Computed minimum direct gap and mean nearest-neighbour distance of films that contain titanium

Each row is one of 11 films that contain titanium, and the columns give the minimum direct gap and mean nearest-neighbour distance. The numbers are calculated, using PBE as implemented in VASP.

```
crystal,crystal structure,film,minimum direct gap (eV),mean nearest-neighbour distance (Å)
MgTi2O5(001),Cmcm,10.1 Å,2.55,1.85
Ti2Ge3O10(001),–,"7 Å, Ti at the surface",1.65,1.87
TiSnO4(110),I4_1md,4.7 Å,2.48,1.89
TiSiC2(11-20),P3m1,4.9 Å,0.50,1.87
TiSnPb2O6(100),I4/m,8.5 Å,1.93,2.06
TiSiO4(100),Cmmm,9.5 Å,0.66,1.79
TiSnS4(110),Imma,5.1 Å,0.89,2.37
TiO2(100),rutile,11.6 Å,2.03,1.89
TiGeO4(010),Cmmm,9.8 Å,0.73,1.90
CaTi2O5(010),Pmmn,11.8 Å,3.20,1.89
Ti3S2O4(001),–,"7 Å, S at the surface",1.08,2.03
```

Sorting by minimum direct gap tells you little about the mean nearest-neighbour distance. The two don't follow each other in any obvious way in this set. The minimum direct gap spans from 0.50 eV for TiSiC2(11-20) up to 3.20 eV for CaTi2O5(010).